The table below lists 9 crystals of space group I-4m2 with their effective hole mass, minimum direct gap and effective electron mass. All values were calculated with PBEsol in SIESTA 5.4.2. The crystal structures had been relaxed with r2SCAN before these calculations.

```
crystal     hole mass (mₑ)  minimum direct gap (eV)  electron mass (mₑ)
Mg5Te4S              0.463                    2.241                0.19
NbAlSi2O8            1.742                    3.414                1.39
NbAlSiGeO8           2.140                    3.595                1.71
YNbSiGeO8            2.796                    2.948                2.42
LuNbSiGeO8           5.162                    3.008                2.35
B3AsP2               0.265                    1.030                0.33
ScNbSi2O8            2.246                    2.984                1.83
Cd5TeSe2S2           0.192                    0.509                0.07
MgZn4O5              0.625                    1.181                0.19
```

The largest effective hole mass in the table belongs to LuNbSiGeO8 (5.162 mₑ). The smallest effective hole mass belongs to Cd5TeSe2S2 (0.192 mₑ). Crystals with a larger effective hole mass tend to have a larger effective electron mass as well, though not in every case. An example that breaks the pattern: MgZn4O5 (effective hole mass 0.625 mₑ, effective electron mass 0.19 mₑ) and B3AsP2 (effective hole mass 0.265 mₑ, effective electron mass 0.33 mₑ). Although the effective hole mass of MgZn4O5 is larger, its effective electron mass is smaller. Crystals that contain germanium (3 of them) have a mean effective hole mass of 3.366 mₑ, whereas the other crystals average 0.922 mₑ.

Some of these crystals exist only on paper, and calculations of this kind do not show whether they can be made.